### Distance to the site's neighbours and substitution energy of lead-doped crystals

We look at the distance to the site's neighbours and substitution energy of 11 lead-doped crystals. The numbers are calculated, not measured. The method is PBE, and the program is VASP.

| crystal | crystal structure | defect | mean distance to neighbours (Å) | substitution energy (eV) |
|---|---|---|---|---|
| La2AgIrSb2 | R3m | Pb-doped, cell of 24 atoms | 3.2658 | 1.6 |
| ScTaMo4 | F-43m | Pb-doped, cell of 24 atoms | 3.1870 | 1.7 |
| Tl2PdCl4 | P4/mmm | Pb-doped, cell of 28 atoms | 3.0839 | 0.3 |
| Ta2Al5Ag | P4/mmm | Pb-doped, cell of 32 atoms | 2.9215 | -0.1 |
| YPtSb | half-Heusler | Pb-doped, cell of 24 atoms | 2.9098 | 1.0 |
| InAgSe2 | I-42d | Pb-doped, cell of 32 atoms | 2.8241 | 0.9 |
| CdPd5As | P4/mmm | Pb-doped, cell of 28 atoms | 2.6751 | 1.7 |
| HfWN2 | P-6m2 | Pb-doped, cell of 36 atoms | 2.5246 | 4.3 |
| TaNbN2 | Pmma | Pb-doped, cell of 32 atoms | 2.4411 | 6.4 |
| ScAl2InN4 | I-4 | Pb-doped, cell of 32 atoms | 2.3236 | 2.2 |
| AlN | rock salt | Pb-doped, cell of 54 atoms | 2.2475 | 9.8 |

Look at the distance to the site's neighbours and the substitution energy side by side. Where the distance to the site's neighbours is larger, the substitution energy is mostly lower. Pb-doped ScTaMo4 and Pb-doped InAgSe2 do not fit the tendency. Pb-doped ScTaMo4 has a larger distance to the site's neighbours (3.1870 Å, against 2.8241 Å for Pb-doped InAgSe2). Its substitution energy is higher all the same (1.7 eV, against 0.9 eV). Likewise, compare Pb-doped La2AgIrSb2 with Pb-doped Ta2Al5Ag. The distance to the site's neighbours of Pb-doped La2AgIrSb2 is 3.2658 Å, and that of Pb-doped Ta2Al5Ag is 2.9215 Å. The larger distance to the site's neighbours belongs to Pb-doped La2AgIrSb2. The substitution energy of Pb-doped La2AgIrSb2 is nevertheless higher, with 1.6 eV against -0.1 eV. Two conventions apply. The defects are neutral. Their energies refer to exchange of atoms with the pure elements.